Point defects in crystals that contain cadmium: maximum shift of a host atom and outward shift of the neighbours

The maximum shift of a host atom and outward shift of the neighbours listed here for 12 point defects in crystals that contain cadmium are calculated values (MACE-MPA-0, MACE).

```
crystal        crystal structure                                                       defect  max. shift of a host atom (Å)  mean outward shift of neighbours (Å)
Ga3InCd2O8                  R-3m                          Ga-on-Cd antisite, cell of 28 atoms                          0.280                                -0.221
CdTe                 zinc blende                                 Cd vacancy, cell of 31 atoms                          0.184                                -0.184
Al2CdSe4                  spinel                                 Cd vacancy, cell of 27 atoms                          0.105                                -0.100
Mg5Cd2O7                    C2/m                    O vacancy (site 4 of 4), cell of 41 atoms                          0.808                                -0.087
ScCd3                   P6_3/mmc                                 Cd vacancy, cell of 23 atoms                          0.072                                -0.040
CdCuSb              half-Heusler                                 Cd vacancy, cell of 23 atoms                          0.051                                -0.035
Cd3Hg2S5                     R3m             S-on-Hg antisite (site 1 of 2), cell of 30 atoms                          0.186                                -0.011
ZnCd2Hg3Te6                 P3m1            Cd-on-Hg antisite (site 2 of 3), cell of 36 atoms                          0.009                                -0.008
Cd6SnO8                    Fm-3m                    O vacancy (5-fold site), cell of 29 atoms                          0.059                                 0.045
Cd2Hg2Te3Se                  R3m  Te-on-Hg antisite (next to 3 Se and 1 Te), cell of 32 atoms                          0.163                                 0.048
MgCdSiSnO6                    R3                          Cd-on-Sn antisite, cell of 70 atoms                          0.225                                 0.143
Mg3Cd3Te2SeS3               P31m                           Te-on-S antisite, cell of 36 atoms                          0.259                                 0.223
```

Of all entries, the O vacancy in Mg5Cd2O7 reaches the largest maximum shift of a host atom, 0.808 Å, while the Cd-on-Hg antisite in ZnCd2Hg3Te6 has the smallest maximum shift of a host atom, 0.009 Å. Here the outward shift of the neighbours gives no clear indication of the maximum shift of a host atom.